Using VASP at the PBE level, the band gap and mean nearest-neighbour distance were worked out for 10 sheets that contain tin, as the table shows.

| crystal | band gap (eV) | mean nearest-neighbour distance (Å) |
|---|---|---|
| SnPbBr4 | 2.234 | 3.041 |
| CdSn3O4 | 1.603 | 2.196 |
| GeSn3TeSe2S | 1.032 | 2.672 |
| ScSnSbSe4 | 0.873 | 2.817 |
| GeSnSe3S | 0.270 | 2.571 |
| GeSnSb4Se8 | 0.000 | 2.796 |
| NbSn3Se4S4 | 0.000 | 2.584 |
| ZrSnSe4 | 0.000 | 2.714 |
| AuSnBiTe4 | 0.000 | 2.995 |
| VSn2S6 | 0.000 | 2.477 |

The largest mean nearest-neighbour distance belonged to SnPbBr4 (3.041 Å), the smallest to CdSn3O4 (2.196 Å). The band gaps did not follow the mean nearest-neighbour distances in any evident way.